Let us work through a set of 6 crystals of space group R-3m. Their Fermi velocities were calculated with VASP at the PBEsol level and are listed below. The mean atomic mass listed here follows from the formula and does not depend on the calculations.

```
crystal  mean Fermi velocity (×10⁵ m/s)  mean atomic mass (u)
Al2SbCl                            5.01                    53
TaSiC2                             6.71                    58
CdAgO2                             3.55                    63
AgMo                               5.93                   102
CeZr                               2.75                   116
Gd2TeSe                            2.06                   130
```

The Fermi velocity ranges from 2.06 ×10⁵ m/s for Gd2TeSe up to 6.71 ×10⁵ m/s for TaSiC2. In most rows, the Fermi velocity is lower when the mean atomic mass is higher. This is a tendency rather than a strict rule. Compare TaSiC2 and Al2SbCl. TaSiC2 has the higher mean atomic mass, 58 u against 53 u. But its Fermi velocity, 6.71 ×10⁵ m/s, is higher than the 5.01 ×10⁵ m/s of Al2SbCl.